The table below lists the minimum direct gap, effective hole mass and mean nearest-neighbour distance of 11 crystals that contain gallium. All values were calculated with PBEsol in VASP.

```json
[
  {"crystal": "Li2Ga2TeS3 (C2)", "minimum direct gap (eV)": 2.5, "hole mass (mₑ)": 0.5, "mean nearest-neighbour distance (Å)": 2.357},
  {"crystal": "GaAlN2 (I-42d)", "minimum direct gap (eV)": 2.9, "hole mass (mₑ)": 0.5, "mean nearest-neighbour distance (Å)": 1.906},
  {"crystal": "Sc3Ga2InN6 (C2)", "minimum direct gap (eV)": 1.7, "hole mass (mₑ)": 0.5, "mean nearest-neighbour distance (Å)": 2.171},
  {"crystal": "Sc3AlGa3N7 (Cm)", "minimum direct gap (eV)": 1.3, "hole mass (mₑ)": 0.4, "mean nearest-neighbour distance (Å)": 2.090},
  {"crystal": "Zn2GaAgS4 (Pmn2_1)", "minimum direct gap (eV)": 1.6, "hole mass (mₑ)": 0.4, "mean nearest-neighbour distance (Å)": 2.313},
  {"crystal": "Al3GaIn3P7 (R3m)", "minimum direct gap (eV)": 0.9, "hole mass (mₑ)": 0.3, "mean nearest-neighbour distance (Å)": 2.414},
  {"crystal": "Al3Ga4P7 (R3m)", "minimum direct gap (eV)": 1.8, "hole mass (mₑ)": 0.3, "mean nearest-neighbour distance (Å)": 2.359},
  {"crystal": "Al3Ga3As2P4 (Pmm2)", "minimum direct gap (eV)": 1.4, "hole mass (mₑ)": 0.2, "mean nearest-neighbour distance (Å)": 2.383},
  {"crystal": "AlGa2InP4 (P-4m2)", "minimum direct gap (eV)": 1.4, "hole mass (mₑ)": 0.2, "mean nearest-neighbour distance (Å)": 2.387},
  {"crystal": "Ga6SbAsP4 (Pm)", "minimum direct gap (eV)": 0.4, "hole mass (mₑ)": 0.2, "mean nearest-neighbour distance (Å)": 2.380},
  {"crystal": "GaIn2P3 (P3m1)", "minimum direct gap (eV)": 0.5, "hole mass (mₑ)": 0.1, "mean nearest-neighbour distance (Å)": 2.447}
]
```

As a rule, crystals with a larger effective hole mass have a smaller mean nearest-neighbour distance, though the tendency is not strict. One exception is Li2Ga2TeS3. Its effective hole mass is larger than that of Sc3AlGa3N7 (0.5 mₑ against 0.4 mₑ), yet its mean nearest-neighbour distance is larger (2.357 Å against 2.090 Å). Comparing Al3GaIn3P7 with Ga6SbAsP4 gives one more exception: Al3GaIn3P7 has a larger effective hole mass, 0.3 mₑ against 0.2 mₑ, yet a larger mean nearest-neighbour distance, 2.414 Å against 2.380 Å. The largest mean nearest-neighbour distance in the table belongs to GaIn2P3 (2.447 Å). The smallest mean nearest-neighbour distance belongs to GaAlN2 (1.906 Å).